# Formation energy, maximum atomic spin moment, lattice parameter b and degree of spin polarisation near the Fermi level across crystals of space group P2/m

The table lists the formation energy, maximum atomic spin moment, lattice parameter b and degree of spin polarisation near the Fermi level of 6 crystals of space group P2/m, calculated with PBE+D3(BJ) in GPAW.

\begin{tabular}{lrrrr}
\hline
crystal & formation energy (eV/atom) & max. spin moment of an atom (μB) & b (Å) & degree of spin polarisation (\%) \\
\hline
FeCoO4 & -0.98 & 2.0 & 2.82 & 86 \\
VPtS4 & -0.61 & 1.1 & 3.41 & 76 \\
VPtSe2S2 & -0.52 & 1.2 & 3.46 & 64 \\
VBiSe4 & -0.38 & 0.7 & 3.64 & 46 \\
VSbSe4 & -0.40 & 0.8 & 3.60 & 43 \\
VBiTe4 & -0.14 & 1.1 & 3.79 & 33 \\
\hline
\end{tabular}

The order by lattice parameter b and the order by formation energy are identical, without exception. The formation energy is highest for VBiTe4 (-0.14 eV/atom) and lowest for FeCoO4 (-0.98 eV/atom).